The table below lists the lattice parameter b, lattice parameter a and minimum direct gap of 7 crystals of space group P2_12_12 that contain oxygen, calculated with r2SCAN in VASP 6.6.1.

| crystal | b (Å) | a (Å) | minimum direct gap (eV) |
|---|---|---|---|
| HfSnO4 | 5.199 | 4.845 | 3.82 |
| ZrTiO4 | 5.106 | 4.742 | 3.15 |
| ZrHfO4 | 5.223 | 4.933 | 4.93 |
| NbAlO4 | 4.947 | 4.493 | 3.03 |
| HfTiO4 | 5.081 | 4.699 | 3.14 |
| ZrSiO4 | 4.955 | 4.502 | 3.74 |
| SnSiO4 | 4.913 | 4.364 | 3.37 |

The lattice parameter a ranges from 4.364 Å for SnSiO4 to 4.933 Å for ZrHfO4. The ranking by lattice parameter a and the ranking by lattice parameter b coincide for every crystal in the table. For the rest of the table the mean lattice parameter a is 4.525 Å, whereas for the 3 crystals that contain hafnium it is 4.826 Å.